## Mean nearest-neighbour distances for a set of crystals of three elements

The table below lists the mean nearest-neighbour distances of 16 crystals of three elements, calculated with PBEsol in GPAW 26.7.0. The column with the mean atomic mass was not calculated in the simulations but taken from the formula of each crystal.

| crystal | mean atomic mass (u) | mean nearest-neighbour distance (Å) |
|---|---|---|
| Cd6Te5Se (P3m1) | 116.0 | 2.76 |
| AlIn4Sb5 (Imm2) | 109.5 | 2.75 |
| BaInAs (P3m1) | 109.0 | 2.96 |
| CuAgI2 (P3m1) | 106.3 | 2.64 |
| InAgSe2 (R-3m) | 95.2 | 2.79 |
| TaSiGe (C2) | 93.9 | 2.60 |
| GeSn3Se4 (P4/mmm) | 93.1 | 2.87 |
| CsAg2Cl3 (Cmcm) | 75.8 | 2.69 |
| ZrHfN2 (P-6m2) | 74.4 | 2.26 |
| ScNi2Sn (Heusler) | 70.3 | 2.67 |
| Y3C2Br (P-3m1) | 61.8 | 2.54 |
| Si2Ge3C (Cm) | 47.7 | 2.12 |
| Li2VSe2 (P-4m2) | 44.6 | 2.53 |
| ZrTi3Si8 (Pmm2) | 38.3 | 2.51 |
| ZrGeO4 (I4_1/a) | 38.0 | 1.85 |
| SiGe3O8 (C2/m) | 31.2 | 1.83 |

In most cases, the crystals whose mean nearest-neighbour distance is larger are also those whose mean atomic mass is higher. Not every pair fits. Take GeSn3Se4 (mean nearest-neighbour distance 2.87 Å, mean atomic mass 93.1 u) and AlIn4Sb5 (mean nearest-neighbour distance 2.75 Å, mean atomic mass 109.5 u): GeSn3Se4 has the larger mean nearest-neighbour distance, yet its mean atomic mass is lower. The tendency is broken once more by BaInAs and Cd6Te5Se. Although the mean nearest-neighbour distance of BaInAs is larger (2.96 Å against 2.76 Å), the mean atomic mass of BaInAs is lower, with 109.0 u against 116.0 u. The mean nearest-neighbour distance ranges from 1.83 Å for SiGe3O8 to 2.96 Å for BaInAs.